Calculated lattice parameter a, density of states near the Fermi level and bulk modulus of crystals with the rock-salt structure that contain nitrogen

Listed below are 6 crystals with the rock-salt structure that contain nitrogen with their lattice parameter a, density of states near the Fermi level and bulk modulus. These are calculated values, obtained with r2SCAN in the unnamed plane-wave code.

```
crystal,a (Å),DOS within 0.2 eV of the Fermi level (states/eV per atom),bulk modulus (GPa)
HfN,4.53,0.298,283.6
ZrN,4.59,0.324,264.0
TiN,4.23,0.406,297.0
SnN,4.85,0.420,148.3
ThN,5.17,0.473,186.3
PaN,4.95,0.579,233.2
```

The bulk modulus and the lattice parameter a tend to move in opposite directions: crystals with a higher bulk modulus mostly show a smaller lattice parameter a. For ThN and SnN the tendency is reversed. The bulk modulus is 186.3 GPa for ThN and 148.3 GPa for SnN, while the lattice parameter a is 5.17 Å and 4.85 Å, so that the lattice parameter a of ThN is larger despite its higher bulk modulus.

For TiN 297.0 GPa, ZrN 264.0 GPa, HfN 283.6 GPa, in which one element is replaced by the next one down its group, the bulk modulus follows no consistent direction. The bulk modulus is highest for TiN and lowest for SnN, at 297.0 GPa and 148.3 GPa.